For 19 crystals of space group C2/m the maximum zone-centre phonon frequency without LO shift and Poisson's ratio were computed with MACE-MPA-0, using MACE 0.3.16, and the results are listed below.

```json
[
  {"crystal": "VW2Si6", "max. phonon at Γ, no LO shift (cm⁻¹)": 392.2, "Poisson's ratio": 0.231},
  {"crystal": "YSc2In2N5", "max. phonon at Γ, no LO shift (cm⁻¹)": 538.1, "Poisson's ratio": 0.240},
  {"crystal": "Co4CuRu", "max. phonon at Γ, no LO shift (cm⁻¹)": 234.7, "Poisson's ratio": 0.278},
  {"crystal": "Ti3VO8", "max. phonon at Γ, no LO shift (cm⁻¹)": 740.4, "Poisson's ratio": 0.290},
  {"crystal": "GaIn2Te3", "max. phonon at Γ, no LO shift (cm⁻¹)": 111.8, "Poisson's ratio": 0.302},
  {"crystal": "Fe2Ni3", "max. phonon at Γ, no LO shift (cm⁻¹)": 248.6, "Poisson's ratio": 0.304},
  {"crystal": "In2Ni3Bi2", "max. phonon at Γ, no LO shift (cm⁻¹)": 178.2, "Poisson's ratio": 0.313},
  {"crystal": "Mo6C5", "max. phonon at Γ, no LO shift (cm⁻¹)": 707.9, "Poisson's ratio": 0.321},
  {"crystal": "Sn4TeSeS2", "max. phonon at Γ, no LO shift (cm⁻¹)": 163.4, "Poisson's ratio": 0.325},
  {"crystal": "Ta2Nb4C3", "max. phonon at Γ, no LO shift (cm⁻¹)": 605.7, "Poisson's ratio": 0.327},
  {"crystal": "W3Mo4", "max. phonon at Γ, no LO shift (cm⁻¹)": 235.9, "Poisson's ratio": 0.327},
  {"crystal": "MgCd6O7", "max. phonon at Γ, no LO shift (cm⁻¹)": 445.4, "Poisson's ratio": 0.332},
  {"crystal": "GaInAg2O4", "max. phonon at Γ, no LO shift (cm⁻¹)": 567.7, "Poisson's ratio": 0.337},
  {"crystal": "ScTaO4", "max. phonon at Γ, no LO shift (cm⁻¹)": 827.2, "Poisson's ratio": 0.341},
  {"crystal": "CsLaNi4As4", "max. phonon at Γ, no LO shift (cm⁻¹)": 231.1, "Poisson's ratio": 0.347},
  {"crystal": "Fe2Co5", "max. phonon at Γ, no LO shift (cm⁻¹)": 227.5, "Poisson's ratio": 0.347},
  {"crystal": "TaNb3N4", "max. phonon at Γ, no LO shift (cm⁻¹)": 567.5, "Poisson's ratio": 0.367},
  {"crystal": "Al4NiCu", "max. phonon at Γ, no LO shift (cm⁻¹)": 379.3, "Poisson's ratio": 0.375},
  {"crystal": "ZrTa2N3", "max. phonon at Γ, no LO shift (cm⁻¹)": 548.4, "Poisson's ratio": 0.400}
]
```

The maximum zone-centre phonon frequency without LO shift does not say much about the Poisson's ratio here. The two do not follow any clear pattern. ZrTa2N3 has the highest Poisson's ratio, at 0.400, while VW2Si6 has the lowest, at 0.231. The 4 crystals that contain tantalum have a mean Poisson's ratio of 0.359, while the rest average 0.311.